Calculations with MS2 in GPAW provide the Fermi velocity, density of states near the Fermi level and mean nearest-neighbour distance of the 14 crystals of three elements shown in the table below. It should be kept in mind that the mean atomic mass is determined by the formula, not by the calculations.

\begin{tabular}{lrrrrr}
\hline
crystal & structure & mean Fermi velocity (×10⁵ m/s) & DOS within 0.2 eV of the Fermi level (states/eV per atom) & mean atomic mass (u) & mean nearest-neighbour distance (Å) \\
\hline
NbSF2 & P4/mmm & 4.9 & 0.472 & 40.74 & 2.111 \\
LiCu2Ge & Heusler & 11.0 & 0.226 & 51.67 & 2.516 \\
AlSbP2 & P-4m2 & 5.3 & 0.384 & 52.67 & 2.448 \\
ZnNiCu2 & P4/mmm & 6.5 & 0.267 & 62.79 & 2.499 \\
ZnCu2Ge & Heusler & 8.5 & 0.322 & 66.28 & 2.575 \\
MgCuSn & half-Heusler & 10.2 & 0.333 & 68.85 & 2.663 \\
TiNi2Sn & Heusler & 3.6 & 0.595 & 70.99 & 2.616 \\
TaNiSi & half-Heusler & 4.0 & 0.686 & 89.24 & 2.431 \\
ScInPd2 & Heusler & 6.8 & 0.470 & 93.15 & 2.818 \\
ScPd2Sn & Heusler & 5.3 & 0.446 & 94.13 & 2.821 \\
LuNi2Sn & Heusler & 4.0 & 0.632 & 102.77 & 2.724 \\
HfNi2Sn & Heusler & 4.3 & 0.505 & 103.65 & 2.681 \\
ZrTaGe2 & Pmm2 & 5.8 & 0.453 & 104.36 & 2.774 \\
HfPt2Sn & Heusler & 6.4 & 0.491 & 171.84 & 2.840 \\
\hline
\end{tabular}

In general, the density of states near the Fermi level decreases as the Fermi velocity increases, although the correspondence is not strict. One departure concerns ScInPd2 and AlSbP2. With a Fermi velocity of 6.8 ×10⁵ m/s, ScInPd2 exceeds AlSbP2 (5.3 ×10⁵ m/s), while its density of states near the Fermi level, at 0.470 states/eV per atom, is higher than that of AlSbP2, at 0.384 states/eV per atom. The comparison of HfPt2Sn with ScPd2Sn likewise departs from the trend. Here HfPt2Sn exhibits the higher Fermi velocity (6.4 ×10⁵ m/s versus 5.3 ×10⁵ m/s), yet its density of states near the Fermi level of 0.491 states/eV per atom is higher than the 0.446 states/eV per atom found for ScPd2Sn.